# Density of states near the Fermi level, work function and mean nearest-neighbour distance of films that contain gold

SIESTA 5.4.2 calculations at the LDA level gave the density of states near the Fermi level, work function and mean nearest-neighbour distance of the 17 films that contain gold listed here.

| crystal | crystal structure | film | DOS within 0.2 eV of the Fermi level (states/eV per atom) | work function (eV) | mean nearest-neighbour distance (Å) |
|---|---|---|---|---|---|
| Ni3AuPt(100) | – | 8 Å, Au at the surface | 1.572 | 5.292 | 2.4620 |
| NiCu4Au2(001) | – | 8 Å, Au at the surface | 0.387 | 5.292 | 2.4648 |
| Cu3Au3Si2(100) | – | 7 Å, Au at the surface | 0.384 | 5.219 | 2.4721 |
| Cu3Au(111) | Cu3Au type | 4.3 Å | 0.311 | 5.297 | 2.5313 |
| ZnAuPd2(101) | – | 9 Å, Au at the surface | 0.284 | 5.559 | 2.5411 |
| AuGe2(311) | fluorite | 7.5 Å | 0.346 | 4.720 | 2.5854 |
| Cu2AuSn3(100) | C2/m | 10.9 Å | 0.425 | 4.445 | 2.6071 |
| AuPt(11-20) | WC type | 6.9 Å | 0.731 | 5.220 | 2.6515 |
| LiAuPt2(110) | – | 8 Å, Li at the surface | 0.502 | 4.294 | 2.6547 |
| AlAuPt2(110) | – | 8 Å, Al at the surface | 0.430 | 5.030 | 2.6726 |
| TiAuPt2(110) | – | 8 Å, Ti at the surface | 0.863 | 4.831 | 2.6761 |
| MnAu2(001) | I4/mmm | 8.7 Å | 0.642 | 4.873 | 2.7071 |
| MgAu(110) | CsCl type | 6.9 Å | 0.357 | 4.066 | 2.7557 |
| AuSn(11-20) | NiAs type | 6.5 Å | 0.699 | 4.541 | 2.7953 |
| Ag3Au2(0001) | R-3m | 11.8 Å | 0.265 | 4.930 | 2.8473 |
| Y3Au2(100) | P4/mbm | 8.0 Å | 1.065 | 3.098 | 2.8706 |
| In3Ag3Au2(0001) | – | 10 Å, In at the surface | 0.326 | 4.301 | 2.8803 |

The density of states near the Fermi level ranges from 0.265 states/eV per atom for Ag3Au2(0001) to 1.572 states/eV per atom for Ni3AuPt(100). There is no evident relation between work function and density of states near the Fermi level in these data.